Gap between filled and empty levels and maximum atomic spin moment of bismuth-doped crystals

Calculations with SCAN in VASP 6.6.1 give the gap between filled and empty levels and maximum atomic spin moment of the 6 bismuth-doped crystals shown in the table. Structural relaxation was carried out separately, with PBEsol, prior to these calculations.

| crystal | crystal structure | defect | gap between filled and empty levels (eV) | max. spin moment of an atom (μB) |
|---|---|---|---|---|
| MgZnCd2Se4 | Cm | Bi-doped, cell of 32 atoms | 0.00 | 0.26 |
| Mg4TeSe3 | P-43m | Bi-doped, cell of 32 atoms | 0.00 | 0.29 |
| Si3N4 | P31c | Bi-doped, cell of 28 atoms | 0.11 | 0.19 |
| Sr2TiO4 | I4/mmm | Bi-doped, cell of 35 atoms | 0.55 | 0.23 |
| SiO2 | P4_12_12 | Bi-doped, cell of 24 atoms | 0.83 | 0.27 |
| Si2GeN4 | Cc | Bi-doped, cell of 28 atoms | 0.25 | 0.20 |

Within this set, the maximum atomic spin moment does not follow the gap between filled and empty levels in any clear way.